**Worked example: minimum direct gap and surface energy of films that contain barium**

The minimum direct gap and surface energy of 12 films that contain barium were calculated with PBE in Quantum ESPRESSO, and the results are collected in the following table.

```
crystal        crystal structure    film  minimum direct gap (eV)  surface energy (J/m²)
Ba3SrBi2(100)               Immm  10.6 Å                    0.215                   0.33
Ba2AgSb(110)             Heusler   8.9 Å                    0.235                   0.42
Ba3BiN(10-10)           P6_3/mmc  20.2 Å                    0.519                   0.38
BaSrO2(11-20)               R-3m   9.6 Å                    1.416                   0.93
BaLaGaO4(100)               I4mm   7.9 Å                    2.156                   0.78
Ba2SO(11-20)                P3m1   4.6 Å                    2.162                   0.22
Ba2YNbO6(110)              Fm-3m   9.0 Å                    2.314                   1.20
BaO2(001)                 I4/mmm  10.4 Å                    2.474                   0.22
Ba2HfO4(001)              I4/mmm  20.4 Å                    2.933                   0.50
BaCl2(010)                  Pnma   9.4 Å                    5.076                   0.22
BaSrF4(11-20)               R-3m   6.4 Å                    5.165                   0.45
BaF2(111)               fluorite  10.8 Å                    6.094                   0.28
```

The minimum direct gap ranges from 0.215 eV for Ba3SrBi2(100) up to 6.094 eV for BaF2(111). In this set of crystals, knowing the surface energy tells us little about the minimum direct gap.